## The density, density of states near the Fermi level and mean nearest-neighbour distance of crystals of space group P4/mmm that contain gold

The table below gives the density, density of states near the Fermi level and mean nearest-neighbour distance of 6 crystals of space group P4/mmm that contain gold, calculated with LDA in GPAW 26.7.0. Unlike the other values, the mean atomic mass is fixed by the formula and was not calculated.

| crystal | density (g/cm³) | DOS within 0.2 eV of the Fermi level (states/eV per atom) | mean atomic mass (u) | mean nearest-neighbour distance (Å) |
|---|---|---|---|---|
| CuAu | 15.457 | 0.294 | 130 | 2.6639 |
| Au2BiSb | 13.404 | 0.488 | 181 | 2.7981 |
| AuPt | 20.634 | 0.798 | 196 | 2.7928 |
| AgAu | 15.426 | 0.229 | 152 | 2.8385 |
| TaAu | 18.782 | 0.686 | 189 | 2.8521 |
| AuSe3 | 8.636 | 0.429 | 108 | 2.5662 |

The highest density of states near the Fermi level in the table belongs to AuPt, at 0.798 states/eV per atom, and the lowest to AgAu, at 0.229 states/eV per atom. There is a general tendency for a higher density of states near the Fermi level to be accompanied by a higher mean atomic mass. AuSe3 is an exception: its density of states near the Fermi level is higher than that of AgAu (0.429 states/eV per atom against 0.229 states/eV per atom), yet its mean atomic mass is lower (108 u against 152 u).

LDA usually gives volumes slightly smaller than measured ones, and so densities slightly too high.